# Computed ionisation energy and mean nearest-neighbour distance for a set of films with (10-11) faces that contain oxygen

Listed below are 9 films with (10-11) faces that contain oxygen together with their ionisation energy and mean nearest-neighbour distance, as calculated with HSE06 in the unnamed code.

| crystal | crystal structure | film | ionisation energy (eV) | mean nearest-neighbour distance (Å) |
|---|---|---|---|---|
| CaSnO3(10-11) | R-3 | 13.6 Å | 6.05 | 2.0681 |
| SrTa2O6(10-11) | P-31m | 10.4 Å | 8.17 | 1.9667 |
| Sc6TeO12(10-11) | R-3 | 11.8 Å | 7.19 | 1.9516 |
| MgGeO3(10-11) | R-3 | 4.1 Å | 6.40 | 1.8846 |
| TiZnO3(10-11) | R-3 | 16.7 Å | 7.74 | 1.8729 |
| ZrGe2O6(10-11) | P-31m | 12.4 Å | 8.24 | 1.8627 |
| ZnGeO3(10-11) | R-3 | 8.2 Å | 8.25 | 1.8111 |
| CoAs2O6(10-11) | P-31m | 6.1 Å | 8.41 | 1.7929 |
| GeO2(10-11) | P3_121 | 13.8 Å | 8.68 | 1.7081 |

In this set, no crystal exceeds GeO2(10-11) in ionisation energy (8.68 eV), and none falls below CaSnO3(10-11) (6.05 eV). On the whole, the mean nearest-neighbour distance is smaller in crystals whose ionisation energy is higher, although not in every case. One exception is SrTa2O6(10-11): its ionisation energy of 8.17 eV is higher than that of MgGeO3(10-11) (6.40 eV), but its mean nearest-neighbour distance, 1.9667 Å, is larger than the 1.8846 Å of MgGeO3(10-11).